### Volume per atom and minimum optical phonon frequency in crystals of space group Pmmn

Below are volume per atom and minimum optical phonon frequency for 9 crystals of space group Pmmn. The values come from PET-OMAD-S calculations run in UPET. Mean atomic mass is a property of the formula, not a result of these runs.

| crystal | volume per atom (Å³) | mean atomic mass (u) | min. optical phonon at Γ (cm⁻¹) |
|---|---|---|---|
| ZrTiC2 | 11.3 | 40.8 | 196.0 |
| Ag2PdSn | 17.1 | 110.2 | 54.7 |
| CdSnSbCl | 26.0 | 97.1 | -41.4 |
| ScTaInAs | 20.3 | 103.9 | -48.2 |
| ZrTiGe2 | 17.2 | 71.1 | -53.4 |
| ScTaCdAs | 20.0 | 103.3 | -62.7 |
| ZrTiSi2 | 16.2 | 48.8 | -77.7 |
| ZrHfSi2 | 17.5 | 81.5 | -112.3 |
| Nb3CN2 | 10.7 | 53.1 | -115.2 |

The volume per atom ranges from 10.7 Å³ for Nb3CN2 to 26.0 Å³ for CdSnSbCl. Sorting by mean atomic mass brings out a trend. A higher mean atomic mass generally means a larger volume per atom. Ag2PdSn and CdSnSbCl go against this. Ag2PdSn has the higher mean atomic mass (110.2 u against 97.1 u), yet its volume per atom is smaller: 17.1 Å³ against 26.0 Å³. Down the group the volume per atom climbs without a break: ZrTiC2 11.3 Å³, ZrTiSi2 16.2 Å³, ZrTiGe2 17.2 Å³. Negative entries in the table are imaginary phonon frequencies. A structure with such a mode is not stable in this form.